Calculated longitudinal speed of sound, transverse speed of sound and lattice parameter a for crystals of the Cu3Au type

Below are the longitudinal speed of sound, transverse speed of sound and lattice parameter a of 13 crystals of the Cu3Au type. The calculations used PBE as implemented in VASP 6.6.1.

| crystal | longitudinal speed of sound (km/s) | transverse speed of sound (km/s) | a (Å) |
|---|---|---|---|
| Mn3Pt | 6.2 | 3.8 | 3.64 |
| NbCo3 | 6.6 | 3.7 | 3.63 |
| FeCo3 | 6.1 | 3.2 | 3.54 |
| NiMo3 | 5.9 | 2.8 | 3.87 |
| ScPd3 | 4.9 | 2.6 | 4.01 |
| ScZr3 | 4.7 | 2.5 | 4.53 |
| CoCu3 | 4.9 | 2.4 | 3.61 |
| YZr3 | 4.3 | 2.1 | 4.63 |
| MgPd3 | 4.5 | 2.1 | 3.97 |
| Cu3Au | 4.1 | 2.0 | 3.78 |
| FeCu3 | 4.5 | 1.8 | 3.65 |
| Ag3Pt | 3.7 | 1.7 | 4.09 |
| PrTl3 | 2.6 | 1.4 | 4.86 |

The lattice parameter a ranges from 3.54 Å for FeCo3 to 4.86 Å for PrTl3. The lattice parameter a and the longitudinal speed of sound tend to move in opposite directions: a larger lattice parameter a usually comes with a lower longitudinal speed of sound.

ScZr3 and Cu3Au run counter to this tendency. The lattice parameter a of ScZr3 (4.53 Å) exceeds that of Cu3Au (3.78 Å), whereas the longitudinal speed of sound of ScZr3 (4.7 km/s) is higher than that of Cu3Au (4.1 km/s). Also compare ScPd3 with FeCu3. Although the lattice parameter a of ScPd3 is larger (4.01 Å versus 3.65 Å), its longitudinal speed of sound is higher (4.9 km/s versus 4.5 km/s). Mn3Pt and FeCu3 share almost the same lattice parameter a (3.64 Å and 3.65 Å). The longitudinal speed of sound still differs clearly, 6.2 km/s for Mn3Pt against 4.5 km/s for FeCu3. For the 3 entries that contain cobalt, the mean lattice parameter a comes to 3.59 Å. The other entries average 4.10 Å.